Ionisation energy and minimum direct gap computed for films with (100) faces

Using GPAW at the HSE06@PBE level, we obtain the ionisation energy and minimum direct gap for 11 films with (100) faces. The table below summarizes them. We take the crystal structures from relaxations carried out beforehand with PBEsol.

| crystal | crystal structure | film | ionisation energy (eV) | minimum direct gap (eV) |
|---|---|---|---|---|
| Ca4SbPO(100) | I4mm | 9.1 Å | 2.873 | 0.713 |
| Si2Ge3Sn(100) | I-4m2 | 6.1 Å, H-capped | 4.812 | 1.699 |
| Mg4ZnO5(100) | C2/m | 17.2 Å | 5.664 | 1.789 |
| ZnCdHgTe3(100) | Imm2 | 9.0 Å | 5.465 | 1.823 |
| Ba2ZrS4(100) | I4/mmm | 12.3 Å | 5.093 | 2.083 |
| SrZnNF(100) | P4/nmm | 7.3 Å | 5.417 | 2.103 |
| CsRbO2(100) | Imm2 | 8.4 Å | 3.214 | 2.402 |
| Rb2S3(100) | Cmc2_1 | 7.4 Å | 5.152 | 2.760 |
| Zn3Se2S(100) | Cmc2_1 | 17.6 Å | 6.512 | 3.015 |
| NbGaO4(100) | C2/m | 6.0 Å | 8.752 | 5.719 |
| CaCdF4(100) | C2/m | 12.5 Å | 9.700 | 6.489 |

CaCdF4(100) shows the largest minimum direct gap in the table (6.489 eV), while Ca4SbPO(100) shows the smallest (0.713 eV). Crystals with a larger minimum direct gap mostly have a higher ionisation energy as well. CsRbO2(100) and Mg4ZnO5(100) depart from the trend. With a minimum direct gap of 2.402 eV, CsRbO2(100) exceeds Mg4ZnO5(100) (1.789 eV), yet the ionisation energy of CsRbO2(100), 3.214 eV, is lower than that of Mg4ZnO5(100), 5.664 eV.